**Lanthanum vacancies in crystals that contain silicon: calculated outward shift of the neighbours and defect formation energy**

For 8 lanthanum vacancies in crystals that contain silicon we calculated the outward shift of the neighbours and defect formation energy with PBEsol, using VASP 6.6.1, and the results are collected in the table below.

```
crystal     crystal structure                                      defect  mean outward shift of neighbours (Å)  defect formation energy (eV)
LaNi2Si                  R-3m                La vacancy, cell of 31 atoms                                 −0.01                         3.675
LaRu2Si2               I4/mmm                La vacancy, cell of 24 atoms                                  0.00                         5.151
LaSi                     Pnma                La vacancy, cell of 31 atoms                                  0.04                         1.587
LaRhSi3                  I4mm                La vacancy, cell of 24 atoms                                 −0.04                         4.690
LaPt2Si                  R-3m                La vacancy, cell of 31 atoms                                  0.00                         4.628
LaIrSi3                  I4mm                La vacancy, cell of 24 atoms                                 −0.04                         4.750
LaMnSi                 P4/nmm                La vacancy, cell of 23 atoms                                 −0.04                         3.087
La2Ti2SiO9               C2/m  La vacancy (7-fold site), cell of 27 atoms                                  0.16                        14.122
```

The defect formation energy is highest for the La vacancy in La2Ti2SiO9 (14.122 eV) and lowest for the La vacancy in LaSi (1.587 eV). We see no clear connection between the defect formation energy and the outward shift of the neighbours among these crystals. Defect energies are given for neutral defects, with the pure elements as the source and sink of atoms.